### Exercise: effective electron mass and formation energy for a set of crystals that contain aluminium

The values in the table were not taken from experiment but calculated with PBEsol in VASP 6.6.1: they gave the effective electron mass and formation energy of 15 crystals that contain aluminium. The column for mean atomic mass did not come from the calculations. It was worked out from the formula.

```
crystal        structure  electron mass (mₑ)  formation energy (eV/atom)  mean atomic mass (u)
Al2InF9            P-3m1               0.615                      -3.199                    28
Zn3Al2O6             R3m               0.283                      -2.169                    31
Al2GaIn2P5           R3m               0.134                      -0.363                    51
Y2ScAlO6          P4/mmm               0.483                      -3.225                    35
LiAlS2               R3m               0.265                      -1.142                    25
Sc3Al3Ga2P8         Cmm2               0.346                      -0.600                    38
Al2Ga2SbAsP2          Cm               0.135                      -0.323                    57
Mg3Al2Si3N8           Pm               0.374                      -1.222                    20
AlGa2SbAs2        Pmn2_1               0.040                      -0.257                    73
BaZrAl2O6         P2_1/c               0.478                      -3.118                    38
Al3InO6               Pc               0.340                      -2.679                    29
ZrAl2O5             Cmcm               1.494                      -3.204                    28
AlGa2InSb2AsP         Cm               0.043                      -0.191                    79
SrCa3Al6O13          R3m               0.454                      -3.090                    25
Mg4ScAlO7       P6_3/mmc               0.431                      -2.977                    22
```

As a rule, though not without exceptions, the crystals with the larger effective electron mass were those with the lower formation energy. One exception was Sc3Al3Ga2P8. Its effective electron mass of 0.346 mₑ was larger than the 0.283 mₑ of Zn3Al2O6, but its formation energy of -0.600 eV/atom was higher than the -2.169 eV/atom of Zn3Al2O6. Another departure appeared when Mg3Al2Si3N8 was compared with Al3InO6. Although Mg3Al2Si3N8 had a larger effective electron mass (0.374 mₑ versus 0.340 mₑ), the formation energy we obtained for it, -1.222 eV/atom, was higher than that of Al3InO6, which was -2.679 eV/atom. Averaged over the 5 crystals that contain gallium, the formation energy was -0.347 eV/atom. The remaining crystals averaged -2.603 eV/atom.